**Crystals of two elements: computed maximum atomic spin moments**

The table lists the maximum atomic spin moments of 8 crystals of two elements, which we calculate with LDA in Quantum ESPRESSO. We first relax all structures with PBEsol and then run the calculations on them. The column for the mean atomic mass follows from each formula and needs no calculation.

<table>
<tr><th>crystal</th><th>structure</th><th>mean atomic mass (u)</th><th>max. spin moment of an atom (μB)</th></tr>
<tr><td>CrPb2</td><td>P6_222</td><td>155</td><td>3.8</td></tr>
<tr><td>FeF2</td><td>rutile</td><td>31</td><td>3.4</td></tr>
<tr><td>FeCo</td><td>CsCl type</td><td>57</td><td>2.7</td></tr>
<tr><td>Co3As</td><td>Pm-3n</td><td>63</td><td>1.4</td></tr>
<tr><td>Fe2O3</td><td>R-3c</td><td>32</td><td>0.9</td></tr>
<tr><td>MnS2</td><td>Pnnm</td><td>40</td><td>0.8</td></tr>
<tr><td>VO2</td><td>P4_2/mnm</td><td>28</td><td>0.8</td></tr>
<tr><td>Ni3Ag4</td><td>I4/mmm</td><td>87</td><td>0.5</td></tr>
</table>

Comparing the maximum atomic spin moment with the mean atomic mass, we see no consistent pattern. The maximum atomic spin moment is largest for CrPb2, at 3.8 μB, and smallest for Ni3Ag4, at 0.5 μB.